### Table of minimum direct gap and mean nearest-neighbour distance for films with (110) faces

Using PBEsol in the unnamed plane-wave code, we calculate the minimum direct gap and mean nearest-neighbour distance for each of 15 films with (110) faces. The table shows the values.

| crystal | crystal structure | film | minimum direct gap (eV) | mean nearest-neighbour distance (Å) |
|---|---|---|---|---|
| LiF(110) | rock salt | 4.3 Å | 5.8 | 1.945 |
| Cs3AlF6(110) | Fm-3m | 6.5 Å | 5.0 | 2.130 |
| Ti3Pb2O8(110) | C2/m | 5.3 Å | 2.7 | 1.917 |
| ZnBeTe2(110) | I-42d | 8.3 Å | 2.2 | 2.442 |
| Cd2SeS(110) | I-42d | 4.2 Å | 2.0 | 2.478 |
| AlGa2N3(110) | – | 10 Å, Al at the surface | 1.9 | 1.877 |
| Cs2PtBr6(110) | Fm-3m | 3.8 Å | 1.9 | 2.711 |
| AgCl(110) | rock salt | 3.9 Å | 1.7 | 2.533 |
| AlInP2(110) | Pmc2_1 | 10.4 Å | 1.5 | 2.377 |
| CuBSe2(110) | I-42d | 9.3 Å | 1.1 | 2.105 |
| CdPb4Te5(110) | I4/m | 7.1 Å | 0.9 | 2.934 |
| Al7Sb2As5(110) | – | 14 Å, Sb at the surface | 0.9 | 2.463 |
| HgZnTe2(110) | I-42d | 13.4 Å | 0.9 | 2.647 |
| In2SbAs(110) | I-42d | 8.9 Å | 0.8 | 2.673 |
| ZrPtSn2Te8(110) | – | 11 Å, Zr at the surface | 0.3 | 2.747 |

LiF(110) has the largest minimum direct gap in the table, 5.8 eV, and ZrPtSn2Te8(110) has the smallest minimum direct gap, 0.3 eV. We see minimum direct gap and mean nearest-neighbour distance move in opposite directions in most rows: a crystal with a larger minimum direct gap usually has a smaller mean nearest-neighbour distance. Cd2SeS(110) and CuBSe2(110) go against this tendency. The minimum direct gap of Cd2SeS(110) is larger (2.0 eV against 1.1 eV), yet its mean nearest-neighbour distance is larger (2.478 Å against 2.105 Å). The tendency fails for Cs2PtBr6(110) and Al7Sb2As5(110) too. Here Cs2PtBr6(110) reaches the larger minimum direct gap (1.9 eV against 0.9 eV), and yet the mean nearest-neighbour distance of Cs2PtBr6(110) is larger than that of Al7Sb2As5(110), at 2.711 Å compared with 2.463 Å.